## Calculated volume per atom and density of crystals that contain sulfur

Calculated volume per atom and density for 14 crystals that contain sulfur. Method: revPBE+D4. Code: VASP. Mean atomic mass here is a formula value, not an output of the runs.

| crystal | structure | volume per atom (Å³) | density (g/cm³) | mean atomic mass (u) |
|---|---|---|---|---|
| PbS | CsCl type | 23.39 | 8.493 | 119.6 |
| PbS | WC type | 26.31 | 7.550 | 119.6 |
| PbS | rock salt | 26.20 | 7.582 | 119.6 |
| EuS | rock salt | 24.09 | 6.342 | 92.0 |
| BaS | rock salt | 33.15 | 4.243 | 84.7 |
| CdS | rock salt | 19.87 | 6.037 | 72.2 |
| CdS | zinc blende | 25.10 | 4.779 | 72.2 |
| MoS2 | P-3m1 | 16.34 | 5.422 | 53.4 |
| ZnS | wurtzite | 19.28 | 4.196 | 48.7 |
| ZnS | P6_3mc | 19.28 | 4.196 | 48.7 |
| ZnS | zinc blende | 19.26 | 4.200 | 48.7 |
| MnS | zinc blende | 14.66 | 4.927 | 43.5 |
| K2S | antifluorite | 35.21 | 1.733 | 36.8 |
| BeS | zinc blende | 13.80 | 2.471 | 20.5 |

Most crystals here follow one pattern. The higher the mean atomic mass, the higher the density. A few break it. Not all pairs follow. For BaS, mean atomic mass is 84.7 u and density is 4.243 g/cm³. For MoS2, mean atomic mass is 53.4 u and density is 5.422 g/cm³. So the higher mean atomic mass comes with the lower density here. Volume per atom: 33.15 Å³ for BaS, 16.34 Å³ for MoS2. Density is mean atomic mass over volume per atom. So BaS is less dense than MoS2, although its atoms are heavier. 3 crystals contain lead. Their mean density is 7.875 g/cm³. The others average 4.413 g/cm³. Density runs from 1.733 g/cm³ for K2S up to 8.493 g/cm³ for PbS (CsCl type).